Calculations with r2SCAN in the unnamed code gave the work function, mean nearest-neighbour distance and surface energy shown here. The set covers 11 films with (010) faces that contain silicon.

| crystal | crystal structure | film | work function (eV) | mean nearest-neighbour distance (Å) | surface energy (J/m²) |
|---|---|---|---|---|---|
| TiSi(010) | Cmmm | 6.3 Å | 3.55 | 2.6389 | 1.16 |
| Ti2SiGe(010) | C2/m | 3.7 Å | 3.86 | 2.6105 | 1.68 |
| TiSiGe(010) | Fdd2 | 6.5 Å | 3.93 | 2.5768 | 1.86 |
| MgSi(010) | P-1 | 17.3 Å | 3.06 | 2.5619 | 0.77 |
| W3MoSi8(010) | Cmmm | 11.8 Å | 4.57 | 2.5431 | 2.63 |
| W2MoSi5Ge(010) | Cm | 9.1 Å | 4.30 | 2.5264 | 2.27 |
| HfTiSi4(010) | Amm2 | 5.4 Å | 4.56 | 2.4965 | 2.16 |
| HfVSi4(010) | Amm2 | 8.9 Å | 4.53 | 2.4720 | 1.75 |
| TiNbSi4(010) | Amm2 | 7.0 Å | 4.66 | 2.4598 | 1.93 |
| Pd2SiGe(010) | Pmc2_1 | 18.5 Å | 4.30 | 2.4462 | 1.62 |
| Ni2SiGe(010) | Pmc2_1 | 11.5 Å | 4.40 | 2.2782 | 2.17 |

A higher surface energy usually goes with a larger work function in this table. Not all pairs follow the trend. W2MoSi5Ge(010) has a higher surface energy than TiNbSi4(010) (2.27 J/m² vs. 1.93 J/m²). Its work function is smaller, though: 4.30 eV vs. 4.66 eV. The work function spans from 3.06 eV for MgSi(010) to 4.66 eV for TiNbSi4(010).